**Table of gap between filled and empty levels and maximum atomic spin moment for point defects in crystals that contain titanium**

This report covers 17 point defects in crystals that contain titanium. Their gap between filled and empty levels and maximum atomic spin moment were obtained from HSE06 calculations carried out with the unnamed code. Before these calculations, the structures had already been relaxed with PBE.

| crystal | crystal structure | defect | gap between filled and empty levels (eV) | max. spin moment of an atom (μB) |
|---|---|---|---|---|
| HfTiPb2O6 | P4mm | In-doped, cell of 30 atoms | 1.40 | 0.19 |
| BaSr2Ti3O9 | P-3m1 | Sb-doped, cell of 45 atoms | 0.00 | 0.11 |
| TiO2 | C2/m | 3.12% N | 2.26 | 0.60 |
| BaTiO3 | P6_3/mmc | In-doped, cell of 30 atoms | 0.00 | 0.13 |
| Ti3GeO8 | P2/m | Ti vacancy (site 1 of 2), cell of 47 atoms | 0.06 | 0.75 |
| Ba3HfTi2O9 | Pmm2 | Ba vacancy (site 2 of 2), cell of 29 atoms | 0.65 | 0.67 |
| ZrHfTi2O8 | Pmm2 | In-doped, cell of 24 atoms | 0.86 | 0.77 |
| TiCoO3 | R-3 | Hf-doped, cell of 40 atoms | 3.40 | 2.60 |
| Ba2SrTi3O9 | P4mm | Ti vacancy (site 1 of 3), cell of 29 atoms | 0.00 | 0.64 |
| Ti3Si3N8 | P-6 | B-doped, cell of 42 atoms | 0.29 | 0.40 |
| Zr2HfTiO8 | Pm | Zr vacancy (site 1 of 2), cell of 23 atoms | 0.08 | 0.90 |
| Zr3TiO8 | I-42m | Zr vacancy (8-fold site), cell of 23 atoms | 0.00 | 0.58 |
| TiPN3 | Amm2 | C-doped, cell of 30 atoms | 1.34 | 0.31 |
| ZrTi3O8 | C222 | Ti vacancy (site 2 of 2), cell of 35 atoms | 0.34 | 1.12 |
| TiZnO3 | Pna2_1 | Al-doped, cell of 40 atoms | 0.42 | 0.45 |
| PbTiO3 | Cmm2 | N-doped, −2.4% biaxial strain in the (110) plane, cell of 40 atoms | 1.35 | 0.59 |
| ZrTi2Pb3O9 | Cmm2 | Sb-doped, cell of 30 atoms | 1.01 | 0.11 |

Knowing the maximum atomic spin moment of a crystal in this table tells you little about its gap between filled and empty levels.